# Computed density and mean nearest-neighbour distance for crystals of space group R3 that contain nitrogen

All values in the table were calculated with PBEsol using the unnamed code. They cover the density and mean nearest-neighbour distance of 11 crystals of space group R3 that contain nitrogen.

| crystal | density (g/cm³) | mean nearest-neighbour distance (Å) |
|---|---|---|
| ZrHf3Mo2N6 | 11.20 | 2.221 |
| ZrHf3WMoN6 | 12.31 | 2.217 |
| ZrHf3W2N6 | 13.41 | 2.216 |
| TaWMoN3 | 13.65 | 2.179 |
| Cr2W3MoN6 | 12.43 | 2.101 |
| ScGa5N6 | 5.59 | 1.957 |
| AlGa4InN6 | 5.91 | 1.939 |
| Hf3Si3N8 | 7.53 | 1.803 |
| SiBPN4 | 2.53 | 1.498 |
| GaIn3C6N12 | 3.68 | 1.397 |
| Ga3InC6N12 | 3.53 | 1.381 |

A larger mean nearest-neighbour distance mostly goes with a higher density. The trend does not hold for ZrHf3Mo2N6 compared with TaWMoN3. With a mean nearest-neighbour distance of 2.221 Å against 2.179 Å, ZrHf3Mo2N6 still has the lower density, 11.20 g/cm³ against 13.65 g/cm³. ZrHf3Mo2N6 has the largest mean nearest-neighbour distance in the table (2.221 Å), and Ga3InC6N12 has the smallest mean nearest-neighbour distance (1.381 Å).